## Gap between filled and empty levels, maximum shift of a host atom and outward shift of the neighbours for a set of oxygen vacancies

For 12 oxygen vacancies, the table gives gap between filled and empty levels, maximum shift of a host atom and outward shift of the neighbours. The values come from PBEsol calculations that I run in VASP.

```
crystal,crystal structure,defect,gap between filled and empty levels (eV),max. shift of a host atom (Å),mean outward shift of neighbours (Å)
Ba2TiPbO6,Fm-3m,"O vacancy, cell of 29 atoms",0.9,0.44,-0.1
MgZnGa4O8,F-43m,"O vacancy (next to 3 Ga and 1 Zn), cell of 27 atoms",1.2,0.34,-0.1
Li2SiO3,Cmc2_1,"O vacancy (2-fold site), cell of 35 atoms",4.6,0.27,-0.2
MgZnO2,Cm,"O vacancy (site 3 of 6), cell of 35 atoms",2.2,0.27,-0.2
Ba2SrHf3O9,Cmmm,"O vacancy (site 3 of 4), cell of 29 atoms",0.3,0.25,0.0
AlInCu2O4,R-3m,"O vacancy (next to 1 Cu), cell of 31 atoms",1.4,0.24,-0.2
SiGeSn2O8,Cmmm,"O vacancy (next to 1 Ge and 2 Sn), cell of 23 atoms",1.5,0.19,-0.1
WO3,Cmmm,"O vacancy (site 2 of 2), +0.75% biaxial strain in the (110) plane, cell of 31 atoms",0.0,0.19,0.2
AlGaIn2O6,P-6m2,"O vacancy (next to 1 Ga and 3 In), cell of 29 atoms",0.4,0.16,0.0
La3YO6,P3m1,"O vacancy (site 6 of 6), cell of 29 atoms",0.5,0.08,0.0
La2LuY3O9,P3m1,"O vacancy (site 6 of 9), cell of 44 atoms",0.9,0.07,0.0
CdO,rock salt,"O vacancy, cell of 31 atoms",0.3,0.02,0.0
```

The gap between filled and empty levels ranges from 0.0 eV for the O vacancy in WO3 up to 4.6 eV for the O vacancy in Li2SiO3. On the whole, the gap between filled and empty levels falls as the outward shift of the neighbours rises: where the outward shift of the neighbours is larger, the gap between filled and empty levels tends to be smaller. The O vacancy in SiGeSn2O8 and the O vacancy in AlInCu2O4 go against this: the O vacancy in SiGeSn2O8 has the larger outward shift of the neighbours (-0.1 Å against -0.2 Å), yet its gap between filled and empty levels is larger, 1.5 eV against 1.4 eV.